# Crystals of two elements: maximum atomic spin moment, basal-plane Drude plasma energy and degree of spin polarisation near the Fermi level

The workflow computed maximum atomic spin moment, basal-plane Drude plasma energy and degree of spin polarisation near the Fermi level for 9 crystals of two elements. It used PBEsol as the method and VASP as the program. The results are collected in the following table.

```
crystal  structure  max. spin moment of an atom (μB)  basal-plane Drude plasma energy (eV)  degree of spin polarisation (%)
NiIr          P3m1                             0.149                                   6.0                               14
NiRh2        P-3m1                             0.369                                   7.9                               12
Ni2Rh    CdI2 type                             0.735                                   7.0                               40
CoRu2        P-3m1                             1.355                                   7.0                                7
Co3Cu        P-6m2                             1.539                                   6.0                               65
CoCu          P3m1                             1.563                                   6.7                               45
Co3Ag        P-6m2                             1.616                                   5.9                               66
Co2Rh    CdI2 type                             1.745                                   7.1                               27
FeNi      I4_1/amd                             2.548                                   5.8                               66
```

The highest basal-plane Drude plasma energy in the table is that of NiRh2, 7.9 eV. The lowest is that of FeNi, 5.8 eV. Crystals with a higher basal-plane Drude plasma energy mostly have a lower degree of spin polarisation near the Fermi level. Ni2Rh and NiIr are an example of an exception. Although the basal-plane Drude plasma energy of Ni2Rh is higher, at 7.0 eV against 6.0 eV, its degree of spin polarisation near the Fermi level is higher, at 40 % against 14 %. Averaged over the 3 crystals that contain rhodium, the basal-plane Drude plasma energy is 7.3 eV. Averaged over the others, it is 6.2 eV.